The following table gives calculated values of net spin moment per atom, density of states near the Fermi level and mean nearest-neighbour distance for 9 films that contain selenium. All values were obtained with PBEsol in the unnamed code.

| crystal | crystal structure | film | net moment per atom (μB) | DOS within 0.2 eV of the Fermi level (states/eV per atom) | mean nearest-neighbour distance (Å) |
|---|---|---|---|---|---|
| Ti9Se4O14(110) | – | 12 Å, Se at the surface | 0.031 | 0.475 | 1.957 |
| GaMo4Se8(001) | F-43m | 15.2 Å | 0.032 | 0.517 | 2.434 |
| Ti2Ru2SeO7(010) | – | 13 Å, Se at the surface | 0.118 | 0.608 | 1.940 |
| ZrVSe4(010) | Pc | 12.6 Å | 0.167 | 0.421 | 2.510 |
| V4SeO7(110) | – | 13 Å, Se at the surface | 0.333 | 0.463 | 1.915 |
| La2Co2Se2O3(100) | I4/mmm | 4.0 Å | 0.499 | 0.676 | 2.234 |
| MnSe2(001) | – | 9 Å, Se at the surface | 0.740 | 0.617 | 2.363 |
| Mn3Te2Se4(001) | – | 9 Å, Te at the surface | 1.006 | 0.646 | 2.455 |
| MnFeSeS(11-20) | R3m | 5.2 Å | 1.344 | 0.770 | 2.250 |

MnFeSeS(11-20) stands at the upper end of the range, with a net spin moment per atom of 1.344 μB, and Ti9Se4O14(110) at the lower end, with 0.031 μB. A larger net spin moment per atom is, for the most part, accompanied by a higher density of states near the Fermi level. ZrVSe4(010) departs from this tendency. Its net spin moment per atom is larger than that of Ti9Se4O14(110) (0.167 μB against 0.031 μB), yet its density of states near the Fermi level is lower (0.421 states/eV per atom against 0.475 states/eV per atom). Another such case is that of V4SeO7(110) and GaMo4Se8(001). The net spin moment per atom of V4SeO7(110), 0.333 μB, is larger than that of GaMo4Se8(001), 0.032 μB, whereas the density of states near the Fermi level of V4SeO7(110) (0.463 states/eV per atom) is lower than that of GaMo4Se8(001) (0.517 states/eV per atom). Of the crystals in the table, 3 contain manganese. Their mean net spin moment per atom is 1.030 μB, while that of the remaining crystals is 0.197 μB.